# Films with (11-20) faces that contain cobalt: density of states near the Fermi level and maximum atomic spin moment

Listed here are 8 films with (11-20) faces that contain cobalt with their density of states near the Fermi level and maximum atomic spin moment, as calculated with PBE in SIESTA 5.4.2. The structures used here had been relaxed beforehand with PBEsol, not with the method of the calculations themselves.

```
crystal,crystal structure,film,DOS within 0.2 eV of the Fermi level (states/eV per atom),max. spin moment of an atom (μB)
AlCo(11-20),WC type,5.4 Å,0.94,1.115
TaCo2Cu(11-20),P3m1,8.0 Å,1.14,1.565
CoPt(11-20),WC type,8.0 Å,1.30,2.068
CoRh(11-20),WC type,6.5 Å,1.33,2.071
CoPd(11-20),WC type,5.3 Å,1.34,2.061
CoAg(11-20),WC type,6.7 Å,1.13,1.820
Co2Ni2Pt(11-20),R3m,7.7 Å,1.31,1.968
CoNiCu(11-20),P3m1,6.2 Å,1.11,1.928
```

The highest density of states near the Fermi level in the table belongs to CoPd(11-20) (1.34 states/eV per atom), the lowest to AlCo(11-20) (0.94 states/eV per atom). Where one crystal has a higher density of states near the Fermi level than another, its maximum atomic spin moment is usually larger too. The tendency does not hold for TaCo2Cu(11-20) and CoNiCu(11-20): with 1.14 states/eV per atom the density of states near the Fermi level of TaCo2Cu(11-20) is higher than the 1.11 states/eV per atom of CoNiCu(11-20), while the maximum atomic spin moment of TaCo2Cu(11-20), 1.565 μB, is smaller than that of CoNiCu(11-20), 1.928 μB.